## Crystals that contain nitrogen: effective electron mass and minimum direct gap

We ran LDA in VASP on 14 crystals that contain nitrogen. What came out is the effective electron mass and minimum direct gap you see in the table. The geometries here were relaxed with r2SCAN first. These calculations used them as they were. Everything is calculated except the mean atomic mass. That one you read off the formula. Calculations like these do not show if all these crystals can be made. Some of them exist only on paper.

| crystal | structure | electron mass (mₑ) | minimum direct gap (eV) | mean atomic mass (u) |
|---|---|---|---|---|
| YGaIn4N6 | Cm | 0.1 | 0.65 | 58.5 |
| HfZnGa2N4 | I-42m | 0.4 | 2.67 | 54.9 |
| AlGaIn4N6 | Cm | 0.1 | 0.65 | 53.3 |
| Hf3Si3N8 | R3 | 0.9 | 2.64 | 52.3 |
| AlGa3In2N6 | P31m | 0.1 | 1.28 | 45.8 |
| InAlN2 | Cm | 0.2 | 1.23 | 42.5 |
| ScGa5N6 | P3m1 | 0.2 | 2.07 | 39.8 |
| Sc4InN5 | Immm | 0.3 | 0.70 | 36.5 |
| Ge2SiN4 | Cc | 0.3 | 2.76 | 32.8 |
| GaAlN2 | P3m1 | 0.3 | 2.62 | 31.2 |
| ZnSiN2 | R3m | 0.2 | 0.85 | 30.4 |
| Sc2AlGaN4 | I-4 | 1.8 | 2.75 | 30.3 |
| Si2GeN4 | R3m | 0.4 | 2.57 | 26.4 |
| Si5GeN8 | I-4 | 0.7 | 3.81 | 23.2 |

Ge2SiN4 and Sc2AlGaN4 have nearly equal minimum direct gaps, 2.76 eV and 2.75 eV. Their effective electron masses differ clearly, 0.3 mₑ and 1.8 mₑ. Now compare the minimum direct gap with the effective electron mass. A larger minimum direct gap mostly comes with a larger effective electron mass. Here's an exception. The minimum direct gap of AlGa3In2N6, 1.28 eV, is larger than the 0.70 eV of Sc4InN5. Even so, the effective electron mass of AlGa3In2N6 is smaller: 0.1 mₑ, where Sc4InN5 has 0.3 mₑ. Average the minimum direct gap over the 5 crystals that contain indium. You get 0.90 eV. Over the rest, 2.53 eV.